Table of density of states near the Fermi level and work function for films that contain magnesium

The table below gives the density of states near the Fermi level and work function of 10 films that contain magnesium, calculated with PBEsol in Quantum ESPRESSO 7.5.

```
crystal	crystal structure	film	DOS within 0.2 eV of the Fermi level (states/eV per atom)	work function (eV)
Li5Mg(11-20)	P-6m2	7.7 Å	0.47	3.1
Mg2Zn(001)	–	14 Å, Mg at the surface	0.36	3.4
MgPb(001)	Pmma	10.7 Å	0.42	3.8
Mg2Sc9In(111)	–	8 Å, Mg at the surface	1.73	3.8
CaMgSi(11-20)	P-6m2	11.4 Å	0.56	3.8
MgCu3(11-20)	R-3m	6.8 Å	0.34	3.9
MgInPb2(100)	–	11 Å, In at the surface	0.42	4.0
MgAg2(001)	–	10 Å, Ag at the surface	0.31	4.2
MgAl4(001)	C2/m	18.7 Å	0.43	4.3
KMg3Hg2Bi3(100)	–	7 Å, Hg at the surface	0.70	4.4
```

The density of states near the Fermi level ranges from 0.31 states/eV per atom for MgAg2(001) to 1.73 states/eV per atom for Mg2Sc9In(111). Judged from this table, density of states near the Fermi level and work function are not related in any obvious manner.